A comparison of density, mean nearest-neighbour distance and net spin moment per atom across crystals of space group Pmn2_1 that contain arsenic

For 6 crystals of space group Pmn2_1 that contain arsenic, the density, mean nearest-neighbour distance and net spin moment per atom were calculated with PBEsol using VASP 6.6.1, and the results are gathered in the following table.

```
crystal,density (g/cm³),mean nearest-neighbour distance (Å),net moment per atom (μB)
Cr2SbAs,7.4,2.5161,1.20
VNiAs2,7.5,2.3933,0.20
VCoAs2,7.6,2.3899,0.42
VFeAs2,7.5,2.3854,0.60
Fe3NiAs2,8.7,2.2828,0.67
Fe3NiAsP,8.2,2.2244,0.66
```

- Within this set, Cr2SbAs has the largest mean nearest-neighbour distance, at 2.5161 Å, whereas Fe3NiAsP has the smallest mean nearest-neighbour distance, at 2.2244 Å.
- On the whole, crystals with a higher density tend to have a smaller mean nearest-neighbour distance, although the tendency is not without exceptions.
- An exception can be seen in VCoAs2 compared with VFeAs2, since VCoAs2 has a higher density (7.6 g/cm³ as opposed to 7.5 g/cm³) but a larger mean nearest-neighbour distance (2.3899 Å as opposed to 2.3854 Å).